### Density of states near the Fermi level, surface energy and work function across films that contain gold

The table below lists the density of states near the Fermi level, surface energy and work function of 12 films that contain gold, calculated with r2SCAN in the unnamed plane-wave code.

\begin{tabular}{lrrrrr}
\hline
crystal & crystal structure & film & DOS within 0.2 eV of the Fermi level (states/eV per atom) & surface energy (J/m²) & work function (eV) \\
\hline
Ta8Au(001) & I4/mmm & 5.1 Å & 1.2 & 2.915 & 3.7 \\
Nb8Au(110) & I4/mmm & 13.7 Å & 1.1 & 2.649 & 4.5 \\
Ti3Au(111) & Cu3Au type & 9.3 Å & 1.4 & 1.975 & 4.3 \\
ZnGaAu(10-10) & P-62m & 12.5 Å & 0.3 & 0.904 & 4.7 \\
Nb2Au3(110) & I4/mmm & 8.1 Å & 0.9 & 1.708 & 4.4 \\
Au9HgSn2(100) & C2 & 13.1 Å & 0.3 & 0.506 & 4.7 \\
InAuSn(0001) & R-3m & 22.9 Å & 0.4 & 0.420 & 4.3 \\
CuAu3(311) & Cu3Au type & 4.8 Å & 0.3 & 1.085 & 5.1 \\
Zn2AuPd(110) & Heusler & 6.6 Å & 0.4 & 1.087 & 4.8 \\
Au2PtIr(11-20) & P-6m2 & 6.9 Å & 0.9 & 1.446 & 5.0 \\
AuSn(10-10) & NiAs type & 11.3 Å & 0.5 & 0.638 & 4.4 \\
CuAuSn2(11-20) & P312 & 7.3 Å & 0.5 & 0.757 & 4.3 \\
\hline
\end{tabular}

- Ta8Au(001) has the highest surface energy in the set, at 2.915 J/m², while the lowest surface energy belongs to InAuSn(0001), at 0.420 J/m².
- Sorting the table by density of states near the Fermi level shows the surface energy mostly increasing along with it.
- AuSn(10-10) goes against the trend when set beside CuAu3(311). Its density of states near the Fermi level is higher, 0.5 states/eV per atom against 0.3 states/eV per atom, while its surface energy is lower, 0.638 J/m² against 1.085 J/m².
- Among the crystals that contain tin, 4 in number, the mean surface energy is 0.580 J/m², against 1.721 J/m² among the others.